The table below lists the surface energy, density of states near the Fermi level and work function of 12 films with (101) faces, as calculated with r2SCAN in GPAW.

```
crystal        crystal structure    film  surface energy (J/m²)  DOS within 0.2 eV of the Fermi level (states/eV per atom)  work function (eV)
W2B(101)                  I4/mcm   7.2 Å                    3.5                                                       0.51                4.30
Al3Ru2(101)               I4/mmm   9.0 Å                    2.7                                                       0.36                3.88
Ni2B(101)                 I4/mcm   8.0 Å                    2.5                                                       0.59                4.88
NbRh(101)                 P4/mmm   9.1 Å                    2.3                                                       0.89                4.54
Zr2Ir(101)                I4/mcm   8.5 Å                    1.9                                                       0.97                3.73
Zr2Ni(101)                I4/mcm  10.0 Å                    1.9                                                       1.05                3.53
ZrH(101)                P4_2/mmc   5.4 Å                    1.7                                                       0.98                3.91
TiSb2(101)                I4/mcm  10.8 Å                    0.9                                                       0.56                4.33
CuO(101)                P4_2/mmc  12.6 Å                    0.8                                                       0.58                5.46
Cd(101)                   I4/mmm  13.9 Å                    0.8                                                       0.39                4.27
BaCu2As2(101)             I4/mmm  11.8 Å                    0.7                                                       0.46                4.48
YTi2S4I(101)              P4/mmm  12.4 Å                    0.3                                                       0.54                4.80
```

The work function and the density of states near the Fermi level show no discernible correlation here. Al3Ru2(101) and ZrH(101) have nearly the same work function, 3.88 eV and 3.91 eV, yet clearly different values of density of states near the Fermi level, 0.36 states/eV per atom and 0.98 states/eV per atom. Separating out the 3 crystals that contain zirconium gives a mean density of states near the Fermi level of 1.00 states/eV per atom for this group and 0.54 states/eV per atom for the others. Within this set, the highest density of states near the Fermi level belongs to Zr2Ni(101) (1.05 states/eV per atom), while the lowest density of states near the Fermi level is found for Al3Ru2(101) (0.36 states/eV per atom).